## Calculated bulk modulus and maximum zone-centre phonon frequency without LO shift for crystals of space group C2/m

We calculated the bulk modulus and maximum zone-centre phonon frequency without LO shift of 16 crystals of space group C2/m with SevenNet-0, using SevenNet 0.13.0, and list them in the table.

| crystal | bulk modulus (GPa) | max. phonon at Γ, no LO shift (cm⁻¹) |
|---|---|---|
| HfTi2MoO8 | 191.3 | 713.55 |
| Sc7AlN8 | 192.2 | 687.39 |
| ScInCu2O4 | 127.7 | 660.85 |
| Ta5NbC6 | 310.3 | 632.13 |
| Hf2NbGeO8 | 195.2 | 615.78 |
| YScN2 | 184.3 | 611.61 |
| HfTa2W4N7 | 295.4 | 572.97 |
| HfTi2Nb3N6 | 267.5 | 563.62 |
| Lu4PClO4 | 68.4 | 556.06 |
| Li3ZnCo2O6 | 89.7 | 443.74 |
| Bi4AsIO4 | 40.8 | 383.96 |
| Ga4Ni3 | 99.3 | 265.06 |
| Co3NiCu2 | 179.0 | 247.88 |
| Ni2PdPt | 206.5 | 242.49 |
| NbRe2Mo | 295.4 | 203.25 |
| Ni3Sn2Sb2 | 73.2 | 190.46 |

Knowing the maximum zone-centre phonon frequency without LO shift of one of these crystals tells us little about its bulk modulus. Among these crystals, Bi4AsIO4 has the lowest bulk modulus, 40.8 GPa, and Ta5NbC6 the highest, 310.3 GPa.